# Computed maximum gap near the Fermi level, change in volume per atom and distance to the site's neighbours of point defects in crystals that contain nitrogen

The table lists maximum gap near the Fermi level, change in volume per atom and distance to the site's neighbours for 17 point defects in crystals that contain nitrogen. We compute every value with PBEsol, running VASP.

```
crystal     crystal structure                      defect  max. gap near the Fermi level (eV)  change in volume (%)  mean distance to neighbours (Å)
AlAuC2N4                 C2/m                     16.7% B                                 2.2                −1.672                            1.341
Al2B3N5                    Cm                    16.7% Si                                 2.3                 4.654                            1.765
SiGe5N8                    Pm                      20% Al                                 2.6                 0.735                            1.856
AlN               zinc blende                     3.7% Ge                                 3.1                 0.092                            1.884
Al3B5N8                    Cm  Zn-doped, cell of 32 atoms                                 2.7                 0.044                            1.896
GaAlN2                 Pmn2_1  Ge-doped, cell of 32 atoms                                 2.7                 1.140                            1.914
Ga3InN4                  P3m1  Fe-doped, cell of 32 atoms                                 0.3                 0.095                            1.968
Ge3Sn3N8                   Pm                     6.25% C                                 0.3                 1.557                            2.027
ZnN2O6                   Pa-3  Mg-doped, cell of 36 atoms                                 3.3                 0.564                            2.096
ScAlGa2N4               P-42m  Sn-doped, cell of 32 atoms                                 2.1                 3.160                            2.106
Mg6SbPN2               P4/mmm                       10% O                                 1.1                 0.194                            2.164
MgSiN2                   R-3m  Zn-doped, cell of 28 atoms                                 3.9                 0.237                            2.167
YSc2AlN4                  R3m  Ti-doped, cell of 32 atoms                                 0.3                −2.679                            2.180
Al3Ga2InN6               P3m1  Cd-doped, cell of 36 atoms                                 1.0                 1.958                            2.190
AlGa2N3                 I-4m2  Ge-doped, cell of 30 atoms                                 1.0                 5.240                            2.279
YScIn2N4                  R3m                     6.25% O                                 1.0                −0.078                            2.353
Y4AlInN6                 P3m1                     5.56% C                                 0.6                 0.605                            2.360
```

Change in volume per atom goes up and down with no clear relation to distance to the site's neighbours in these crystals.